The values below are density of states near the Fermi level, distance to the site's neighbours and change in volume per atom of 12 point defects in crystals that contain silicon, computed with PBEsol as implemented in VASP.

| crystal | crystal structure | defect | DOS within 0.4 eV of the Fermi level (states/eV per atom) | mean distance to neighbours (Å) | change in volume (%) |
|---|---|---|---|---|---|
| Li2CdSiGe2 | R3m | Pb-doped, cell of 24 atoms | 0.3 | 3.063 | 5.5 |
| TiSi2 | Cmcm | 12.5% Ga | 0.3 | 2.752 | 1.5 |
| TiNi2PdSi4 | Pm | 12.5% Al | 0.6 | 2.664 | 0.7 |
| MoSiC2 | R3m | In-doped, cell of 28 atoms | 0.4 | 2.200 | 3.0 |
| HfTiSi2 | P2_1/m | 12.5% Sc, −0.8% biaxial strain in the (001) plane | 0.4 | 2.682 | 0.3 |
| Ti4AlSi3 | I4/mmm | 25% Ta | 0.6 | 2.752 | 2.2 |
| TiSi | Cmmm | V-doped, +1.2% biaxial strain in the (100) plane, cell of 32 atoms | 0.6 | 2.696 | −0.7 |
| YNi2Si2 | I4/mmm | 25% Cu | 0.5 | 2.333 | 1.1 |
| NbReSi | P-62m | 11.1% Hf | 0.5 | 2.808 | 0.6 |
| PdRuSi4 | R-3m | 25% As | 0.4 | 2.732 | 4.1 |
| Si5GeSn2 | R3m | P-doped, cell of 32 atoms | 0.1 | 2.417 | −0.4 |
| SiGeSn2 | P3m1 | 6.25% Bi | 0.2 | 2.878 | 0.8 |

Of all entries, Pb-doped Li2CdSiGe2 has the largest change in volume per atom, 5.5 %, and V-doped TiSi the smallest, −0.7 %. Across the table, knowing the change in volume per atom of a crystal says little about its distance to the site's neighbours.